Table entries give the lattice parameter a, lattice parameter b, density and band gap for 6 crystals of space group I2_12_12_1. These values come from LDA calculations carried out in VASP 6.6.1.

| crystal | a (Å) | b (Å) | density (g/cm³) | band gap (eV) |
|---|---|---|---|---|
| InCuSeS | 5.559 | 5.5746 | 5.5 | 0.00 |
| CdGeAsP | 5.739 | 5.8189 | 5.2 | 0.26 |
| ZnSiSbAs | 5.746 | 5.7889 | 5.1 | 0.29 |
| GaAgSeS | 5.607 | 5.8002 | 5.5 | 0.62 |
| ZnGeAsP | 5.470 | 5.5103 | 4.9 | 0.80 |
| Al3GaSb4 | 6.114 | 6.1139 | 4.6 | 0.93 |

The table shows a tendency for the density to decrease as the band gap increases. GaAgSeS and CdGeAsP run against this tendency. GaAgSeS has the larger band gap (0.62 eV against 0.26 eV), yet its density is higher (5.5 g/cm³ against 5.2 g/cm³). The band gap ranges from 0.00 eV for InCuSeS to 0.93 eV for Al3GaSb4.

Band gaps calculated with LDA are usually smaller than measured ones.